Computed density, shear modulus and volume per atom across crystals of space group Amm2 that contain oxygen

The table lists the density, shear modulus and volume per atom of 12 crystals of space group Amm2 that contain oxygen. All values were calculated with PBEsol in VASP.

| crystal | density (g/cm³) | shear modulus (GPa) | volume per atom (Å³) |
|---|---|---|---|
| Ba2HfTiO6 | 7.23 | 95.33 | 13.7 |
| RuWO5 | 6.76 | 92.04 | 12.8 |
| IrWO5 | 8.29 | 90.38 | 13.1 |
| Ba2TiSnO6 | 6.57 | 87.56 | 13.6 |
| BaZr2PbO6 | 7.08 | 71.74 | 14.6 |
| Li4TaAlO6 | 4.36 | 46.07 | 10.5 |
| NbInPb2O6 | 8.32 | 32.52 | 14.3 |
| Ba2BiSbCl2O4 | 5.91 | 22.41 | 20.8 |
| CaZn2CdO4 | 4.87 | 18.07 | 14.8 |
| RbKCu2O4 | 3.56 | 15.89 | 18.4 |
| CsRbCu2O4 | 4.14 | 13.13 | 20.5 |
| HfGeO4 | 3.71 | 12.96 | 23.5 |

Of all entries, Ba2HfTiO6 shows the highest shear modulus, 95.33 GPa. At the other end is HfGeO4, with 12.96 GPa. In most cases, where the volume per atom is larger, the shear modulus is lower. Ba2HfTiO6 goes against this. Its volume per atom is larger than that of Li4TaAlO6 (13.7 Å³ against 10.5 Å³). Yet its shear modulus is higher (95.33 GPa against 46.07 GPa). BaZr2PbO6 and CaZn2CdO4 nearly match in volume per atom (14.6 Å³, 14.8 Å³). In shear modulus they are well apart (71.74 GPa, 18.07 GPa).